## Overview of the calculated mean nearest-neighbour distance, minimum direct gap and refractive index of crystals that contain silicon

Listed below are the mean nearest-neighbour distance, minimum direct gap and refractive index of 18 crystals that contain silicon, as calculated with r2SCAN in the unnamed plane-wave code.

```
crystal             mean nearest-neighbour distance (Å)  minimum direct gap (eV)  long-wavelength refractive index
Si7SnC8 (P3m1)                                    1.895                    2.874                             2.636
ZnSiAs2 (I-42d)                                   2.388                    1.429                             3.315
ZnAu2SiS4 (Pmn2_1)                                2.218                    1.925                             2.608
SiSe2 (C222_1)                                    2.285                    2.314                             2.424
Y2Si2O7 (C2/m)                                    1.740                    5.455                             1.749
Sc2Si2O7 (P2_1/m)                                 1.691                    5.140                             1.865
GeSiC2 (P3m1)                                     1.909                    4.171                             2.656
Ba2SiO4 (I4/mmm)                                  2.069                    3.694                             1.987
Ti2SiGeO8 (Immm)                                  1.842                    1.621                             2.294
ZnCu2SiSeS3 (Cm)                                  2.228                    1.440                             2.665
BeAl2SiAs4 (I-42m)                                2.343                    1.509                             2.990
SiO2 (Pbca)                                       1.754                    6.870                             1.790
ZnSiO3 (Imm2)                                     1.827                    3.257                             1.937
Be2SiSnP4 (I-4)                                   2.230                    1.546                             3.055
La2Si2O7 (P2_1/m)                                 1.758                    5.482                             1.773
MgSiSe3 (R-3)                                     2.502                    1.402                             2.923
ZrHfSi2O8 (Cm)                                    1.774                    4.981                             1.893
SiO2 (Pa-3)                                       1.816                    5.374                             1.933
```

A broad positive relation between refractive index and mean nearest-neighbour distance is seen: the crystals with a higher refractive index mostly show a larger mean nearest-neighbour distance. Counter to the trend, GeSiC2 shows a mean nearest-neighbour distance of 1.909 Å, which is smaller than the 2.285 Å found for SiSe2, even though GeSiC2 has the higher refractive index (2.656 against 2.424). Averaged over the 9 crystals that contain oxygen, the refractive index is 1.913. For the other crystals, the average is 2.808.

Calculations of this kind do not show whether all of these crystals can be made, and some of them exist only on paper.